Calculated layer spacing and work function of sheets that contain yttrium

The following table summarises layer spacing and work function for 7 sheets that contain yttrium. The values were computed in GPAW at the PBE+D3(BJ) level.

| crystal | form | layer spacing (Å) | work function (eV) |
|---|---|---|---|
| YNbSe4 | 3 layers | 5.9152 | 5.688 |
| LaYTe6 | 2 layers | 12.8377 | 4.861 |
| YCl | parallel, Cl over Y | 9.3603 | 4.767 |
| YTe3 | 2 layers | 12.5886 | 4.729 |
| YScCl2 | 2 layers | 9.1833 | 4.544 |
| YCBr | 2 layers | 9.8339 | 4.542 |
| YCI | 2 layers | 10.3760 | 4.356 |

For the crystals listed, the work function shows no clear dependence on the layer spacing. For LaYTe6, a layer spacing of 12.8377 Å is obtained, the largest in the table. The smallest, 5.9152 Å, is obtained for YNbSe4.